Density, maximum zone-centre phonon frequency without LO shift and mean nearest-neighbour distance in a set of crystals that contain oxygen

Using MACE with MACE-MPA-0, we calculated the density, maximum zone-centre phonon frequency without LO shift and mean nearest-neighbour distance for 12 crystals that contain oxygen. The table shows what came out.

```
crystal              density (g/cm³)  max. phonon at Γ, no LO shift (cm⁻¹)  mean nearest-neighbour distance (Å)
Zr3SiGe2O12 (P2)               2.989                                942.26                               1.7863
Ti2CO (R-3m)                   5.079                                555.94                               2.1333
Zn3GeO4 (P3m1)                 5.104                                538.41                               2.0112
BaSrSb4O12 (P2/m)              5.300                                664.12                               2.0895
BaZrO2 (R3m)                   5.444                                498.61                               2.1940
ZrGe3O8 (P2/m)                 5.708                                751.03                               1.9354
BaCa2Ru3O9 (P4/mmm)            5.848                                703.24                               2.1269
AlAgSn2O6 (P4/mmm)             6.074                                772.20                               2.1571
La8Te3SO8 (P4/mmm)             6.370                                533.12                               2.6008
KHf2TiO6 (Fm-3m)               6.489                                874.42                               2.2216
ZrHfSn2O6 (Fm-3m)              6.933                                817.20                               2.2454
BaZr3Pb2O9 (Amm2)              7.010                                718.63                               2.1678
```

Crystals with a larger mean nearest-neighbour distance mostly have a higher density as well. Not every pair fits. Ti2CO has a mean nearest-neighbour distance of 2.1333 Å and ZrGe3O8 one of 1.9354 Å, so the mean nearest-neighbour distance of Ti2CO is larger, but the density of Ti2CO is lower: 5.079 g/cm³, compared with 5.708 g/cm³ for ZrGe3O8. Likewise, La8Te3SO8 has a larger mean nearest-neighbour distance than BaZr3Pb2O9 (2.6008 Å and 2.1678 Å, respectively), while its density is lower (6.370 g/cm³ against 7.010 g/cm³). The mean nearest-neighbour distance spans from 1.7863 Å for Zr3SiGe2O12 to 2.6008 Å for La8Te3SO8.